Listed below are 11 point defects in crystals that contain ruthenium with their density of states near the Fermi level and maximum atomic spin moment. All values were computed with PBEsol using Quantum ESPRESSO 7.5.

| crystal | crystal structure | defect | DOS within 0.4 eV of the Fermi level (states/eV per atom) | max. spin moment of an atom (μB) |
|---|---|---|---|---|
| Al2RhRu | P4/mmm | 25% Mn | 0.4 | 2.64 |
| Sr2ZrRuO6 | I4/m | 16.7% F | 0.4 | 0.55 |
| Al5Ni2Ru3 | P2/m | 16.7% Mn | 0.4 | 2.43 |
| Al6Cu2Ru | P-3m1 | Mn-doped, cell of 36 atoms | 0.4 | 2.03 |
| Co3RuSi4 | R3 | 12.5% Al | 0.6 | 0.34 |
| Al4Co3Ru | P4/mmm | Co-on-Al antisite (8-fold site), cell of 32 atoms | 0.6 | 1.86 |
| NiPd2RuGe2 | P-4m2 | Fe-doped, cell of 24 atoms | 0.7 | 2.84 |
| IrRu | WC type | 12.5% Fe | 0.9 | 2.43 |
| AlCoCuRu | I-4m2 | Fe-doped, cell of 32 atoms | 1.0 | 1.87 |
| CoNiPtRu | P4mm | 12.5% Cu | 1.3 | 1.23 |
| CoNi4Ru3 | P2/m | Pt-doped, cell of 32 atoms | 1.4 | 1.85 |

The maximum atomic spin moment hardly separates the Co-on-Al antisite in Al4Co3Ru (1.86 μB) from Pt-doped CoNi4Ru3 (1.85 μB). Their densities of states near the Fermi level, 0.6 states/eV per atom and 1.4 states/eV per atom, differ distinctly. Sorting by maximum atomic spin moment gives no consistent order in density of states near the Fermi level. Averaged over the 5 crystals that contain cobalt, the density of states near the Fermi level is 1.0 states/eV per atom. The remaining crystals average 0.5 states/eV per atom.